# Density, volume per atom and band gap of crystals of space group P3m1 that contain phosphorus

Calculations with revTPSS, run in VASP, gave the density, volume per atom and band gap of 12 crystals of space group P3m1 that contain phosphorus, which are listed in the table.

| crystal | density (g/cm³) | volume per atom (Å³) | band gap (eV) |
|---|---|---|---|
| In2SbP | 5.2 | 30.28 | 0.0 |
| In3P2N | 5.2 | 22.32 | 0.0 |
| Ga2SbP | 5.0 | 24.35 | 0.0 |
| TaWMoP3 | 10.5 | 14.63 | 0.0 |
| B2PN | 3.2 | 8.77 | 0.2 |
| In2AsP | 5.1 | 27.20 | 0.2 |
| In3AsP2 | 5.0 | 26.76 | 0.3 |
| Al2SbP | 3.5 | 24.73 | 0.5 |
| GaIn2P3 | 4.5 | 24.01 | 0.6 |
| GaInP2 | 4.4 | 23.02 | 0.7 |
| Ga2AsP | 4.7 | 21.54 | 1.0 |
| AlInP2 | 3.7 | 23.07 | 1.5 |

In this set, the density was highest for TaWMoP3, with 10.5 g/cm³, and lowest for B2PN, with 3.2 g/cm³. Crystals with a larger band gap mostly had a lower density. Against this tendency, Ga2AsP had a larger band gap than B2PN (1.0 eV against 0.2 eV) but a density that was higher (4.7 g/cm³ against 3.2 g/cm³). The density increased step by step along Al2SbP 3.5 g/cm³, Ga2SbP 5.0 g/cm³, In2SbP 5.2 g/cm³, where only one element changed, going down its group.